Calculated band gaps of crystals of space group Pnma

VASP 6.6.1 calculations at the rev-vdW-DF2 level gave the band gaps of 9 crystals of space group Pnma shown in the table. The column of mean atomic mass is derived from the formula of each crystal rather than calculated.

```json
[
  {"crystal": "ScHO2", "mean atomic mass (u)": 19.49, "band gap (eV)": 4.61},
  {"crystal": "CaF2", "mean atomic mass (u)": 26.02, "band gap (eV)": 7.76},
  {"crystal": "LaScO3", "mean atomic mass (u)": 46.37, "band gap (eV)": 3.92},
  {"crystal": "PbHClO", "mean atomic mass (u)": 64.91, "band gap (eV)": 3.30},
  {"crystal": "Sn2S3", "mean atomic mass (u)": 66.72, "band gap (eV)": 0.48},
  {"crystal": "AsSI", "mean atomic mass (u)": 77.96, "band gap (eV)": 1.22},
  {"crystal": "BiSCl", "mean atomic mass (u)": 92.16, "band gap (eV)": 1.76},
  {"crystal": "SbSI", "mean atomic mass (u)": 93.57, "band gap (eV)": 1.52},
  {"crystal": "BiSI", "mean atomic mass (u)": 122.65, "band gap (eV)": 1.68}
]
```

CaF2 has the largest band gap (7.76 eV) and Sn2S3 the smallest (0.48 eV). The mean atomic mass and the band gap tend to change in opposite directions: crystals with a higher mean atomic mass mostly have a smaller band gap. This does not hold for BiSI and Sn2S3: BiSI has the higher mean atomic mass of the two, 122.65 u compared with 66.72 u, while its band gap of 1.68 eV is larger than the 0.48 eV of Sn2S3. The 5 crystals that contain sulfur have a mean band gap of 1.33 eV. For the others, the mean is 4.90 eV.